### Results for crystals of space group Pmmm that contain carbon: density, minimum optical phonon frequency, Debye temperature and Young's modulus

Below, the density, minimum optical phonon frequency, Debye temperature and Young's modulus are listed for 7 crystals of space group Pmmm that contain carbon. These values were obtained from calculations with PET-MAD-S 1.6 in UPET 0.3.1.

| crystal | density (g/cm³) | min. optical phonon at Γ (cm⁻¹) | elastic Debye temperature (K) | Young's modulus (GPa) |
|---|---|---|---|---|
| Ti4CN3 | 5.2 | 187.34 | 865.3 | 404.9 |
| ZrTi2VC4 | 5.6 | 141.52 | 816.9 | 404.2 |
| ZrNb3C4 | 7.4 | 109.56 | 705.4 | 431.5 |
| HfTa3C4 | 14.0 | 75.25 | 471.2 | 362.1 |
| ZrTa3C4 | 12.3 | 68.08 | 508.0 | 369.6 |
| Sc2Cu3Ru3C2 | 7.8 | 62.54 | 429.6 | 188.2 |
| Ta3MoC4 | 13.1 | -128.56 | 483.2 | 349.9 |

A tendency can be seen for the Debye temperature to be lower where the density is higher. This does not hold for Ta3MoC4 and Sc2Cu3Ru3C2. The density of Ta3MoC4 is higher (13.1 g/cm³ against 7.8 g/cm³), but its Debye temperature is higher, at 483.2 K against 429.6 K.

In the phonon table, imaginary frequencies have been written as negative values. When one of these is found, the structure cannot be regarded as stable in its present form.